# Formation energy, mean nearest-neighbour distance and density of crystals of space group P-6m2: calculated values

This table gives calculated values of the formation energy, mean nearest-neighbour distance and density for 13 crystals of space group P-6m2. The calculations used PBE+D3(BJ) and were carried out in VASP. Unlike the other quantities, the mean atomic mass is determined by the formula alone and was not calculated.

| crystal | formation energy (eV/atom) | mean nearest-neighbour distance (Å) | mean atomic mass (u) | density (g/cm³) |
|---|---|---|---|---|
| InAu2HgSn | −0.1005 | 2.815 | 166 | 11.8 |
| CdPbSe2 | −0.2524 | 2.707 | 119 | 5.9 |
| LuAsTe2Se2 | −0.5267 | 2.840 | 111 | 7.0 |
| ZrWTe2S2 | −0.6945 | 2.690 | 99 | 7.7 |
| NbSe2 | −0.8571 | 2.593 | 84 | 6.7 |
| Sn2SeS3 | −0.2155 | 2.675 | 69 | 5.1 |
| ScIn2AsP2 | −0.1974 | 2.561 | 69 | 4.2 |
| GaInS2 | −0.6298 | 2.441 | 62 | 4.3 |
| LiBiO2 | −1.4428 | 2.280 | 62 | 6.6 |
| TaMnS4 | −0.8539 | 2.372 | 61 | 5.8 |
| HfTi2WS8 | −1.1967 | 2.451 | 60 | 5.2 |
| NbMnS4 | −0.8558 | 2.370 | 46 | 4.5 |
| VMnS4 | −0.8014 | 2.298 | 39 | 4.1 |

The formation energy and the mean nearest-neighbour distance vary largely in the same direction: a higher formation energy usually coincides with a larger mean nearest-neighbour distance. A counterexample is provided by VMnS4 and HfTi2WS8. With a formation energy of −0.8014 eV/atom, VMnS4 exceeds the −1.1967 eV/atom of HfTi2WS8 in this respect, yet its mean nearest-neighbour distance is smaller: 2.298 Å, as opposed to 2.451 Å for HfTi2WS8. Taken as a group, the 3 crystals that contain indium reach a mean formation energy of −0.3092 eV/atom. The mean for the rest of the table is −0.7697 eV/atom.